The table below lists the calculated band gap, electron affinity and ionisation energy of 15 films that contain boron. All values were obtained with HSE06@PBE in GPAW. Before these calculations, all structures were relaxed with PBE.

| crystal | crystal structure | film | band gap (eV) | electron affinity (eV) | ionisation energy (eV) |
|---|---|---|---|---|---|
| AlGaB2N4(11-20) | P3m1 | 7.2 Å | 3.29 | 2.63 | 5.920 |
| Al2B5N7(110) | – | 9 Å, Al at the surface | 1.39 | 2.39 | 3.785 |
| Ca3BN3(110) | P4/mmm | 7.6 Å | 1.86 | 1.82 | 3.679 |
| Sr2MgB2O6(100) | C2/m | 8.0 Å | 4.77 | 0.97 | 5.740 |
| B2PN(11-20) | P3m1 | 8.7 Å | 1.71 | 3.37 | 5.082 |
| AlB2AsP2(11-20) | P3m1 | 8.7 Å | 1.21 | 4.35 | 5.563 |
| BN(11-20) | wurtzite | 6.4 Å | 5.06 | 2.30 | 7.359 |
| AlBN2(010) | Cm | 4.1 Å | 2.59 | 3.18 | 5.764 |
| Al3B3PN5(11-20) | – | 9 Å, P at the surface | 2.87 | 3.27 | 6.144 |
| LiBO2(110) | I-42d | 8.9 Å | 7.09 | 0.81 | 7.910 |
| Al5B5As2N8(11-20) | – | 7 Å, As at the surface | 2.42 | 3.49 | 5.919 |
| BAs(110) | zinc blende | 15.3 Å | 1.08 | 4.36 | 5.434 |
| GaBAs2(11-20) | R3m | 7.5 Å | 1.28 | 4.01 | 5.290 |
| AlB2N3(010) | Cm | 6.6 Å | 3.42 | 2.48 | 5.898 |
| Al5B5Sb2N8(11-20) | – | 7 Å, Sb at the surface | 1.84 | 3.59 | 5.424 |

Among these crystals, LiBO2(110) has the largest band gap (7.09 eV), while BAs(110) has the smallest (1.08 eV). When the crystals are compared pairwise, the one with the larger band gap mostly has the smaller electron affinity. Not every pair follows the rule. For AlGaB2N4(11-20) the band gap is 3.29 eV and for Ca3BN3(110) it is 1.86 eV, yet the electron affinity of AlGaB2N4(11-20) (2.63 eV) is larger than that of Ca3BN3(110) (1.82 eV). The mean band gap is 3.26 eV for the crystals outside the group of 4 that contain arsenic, and 1.50 eV within that group. Ca3BN3(110) and Al5B5Sb2N8(11-20) have nearly the same band gap (1.86 eV and 1.84 eV), but their electron affinity differs clearly: 1.82 eV against 3.59 eV.